For 12 crystals of space group Pm-3m we have calculated the minimum direct gap, density and mean nearest-neighbour distance with LAK, and the runs were done in VASP 6.6.1. The results are tabulated below.

```
crystal,minimum direct gap (eV),density (g/cm³),mean nearest-neighbour distance (Å)
Ca3SbN,0.7,3.650,2.6441
BaB6,0.3,4.229,1.9745
Mg3ZnO4,4.5,4.416,2.1185
Ba4Se3S,2.6,4.604,3.3290
Sr3SbN,0.5,4.614,2.8344
Ba4TeSe3,2.4,4.753,3.4174
Ca3BiN,0.5,4.755,2.6695
Mg3CdO4,4.0,4.791,2.2106
GaAl3N4,3.1,4.988,2.0490
Sc3InN4,1.3,5.273,2.2916
Sr3BiN,0.4,5.467,2.8610
ScGa3N4,0.8,6.323,2.1674
```

No obvious pattern links the minimum direct gap of these crystals to their density. Density runs from 3.650 g/cm³ for Ca3SbN up to 6.323 g/cm³ for ScGa3N4.